**Results for films with (110) faces: minimum direct gap, ionisation energy and electron affinity**

The table lists the minimum direct gap, ionisation energy and electron affinity of 18 films with (110) faces, calculated with PBE in CP2K. Before the calculations, each crystal structure was relaxed with PBEsol.

| crystal | crystal structure | film | minimum direct gap (eV) | ionisation energy (eV) | electron affinity (eV) |
|---|---|---|---|---|---|
| GaAlP2(110) | I-42d | 9.6 Å | 1.48 | 5.5 | 4.550 |
| LiAsSe2(110) | C2/m | 5.4 Å | 0.43 | 5.1 | 4.694 |
| ZnS(110) | zinc blende | 11.4 Å | 2.43 | 6.0 | 3.610 |
| KInS2(110) | I-42d | 10.1 Å | 2.20 | 5.3 | 3.115 |
| InAs(110) | – | 13 Å, As at the surface | 0.58 | 4.8 | 4.222 |
| AlN(110) | zinc blende | 4.6 Å | 2.06 | 5.2 | 3.608 |
| Sc2AlGaN4(110) | P4/mmm | 4.3 Å | 0.46 | 3.7 | 3.196 |
| K3Sb(110) | Fm-3m | 8.9 Å | 0.26 | 2.8 | 2.697 |
| Ge(110) | Ia-3 | 7.4 Å, H-capped | 0.56 | 4.5 | 3.933 |
| CdTe(110) | zinc blende | 13.8 Å | 1.42 | 5.2 | 3.763 |
| NbBO4(110) | I4_1/amd | 8.8 Å | 2.67 | 7.9 | 5.271 |
| Mg3Zn2O5(110) | I4/mmm | 4.2 Å | 2.51 | 5.1 | 2.913 |
| SiS2(110) | I-42d | 7.8 Å | 2.34 | 6.7 | 4.388 |
| K4NiPtH4(110) | P4/mmm | 11.4 Å | 0.29 | 2.3 | 2.030 |
| TiO2(110) | – | 10 Å, O at the surface | 1.37 | 7.4 | 6.013 |
| HgTe(110) | zinc blende | 4.6 Å | 1.39 | 4.9 | 3.490 |
| GeSnO4(110) | I4_1md | 4.6 Å | 2.00 | 8.2 | 6.209 |
| HfTiO4(110) | I4_1md | 9.4 Å | 2.93 | 7.6 | 4.628 |

The minimum direct gap spans from 0.26 eV for K3Sb(110) to 2.93 eV for HfTiO4(110). Crystals with a higher ionisation energy tend to have a larger minimum direct gap as well.

The trend does not hold for TiO2(110) and Mg3Zn2O5(110). Although the ionisation energy of TiO2(110) is higher (7.4 eV versus 5.1 eV), its minimum direct gap, 1.37 eV, is smaller than that of Mg3Zn2O5(110), 2.51 eV. GeSnO4(110) and ZnS(110) break the trend as well: the ionisation energy of GeSnO4(110) is higher (8.2 eV against 6.0 eV), while its minimum direct gap is smaller (2.00 eV against 2.43 eV).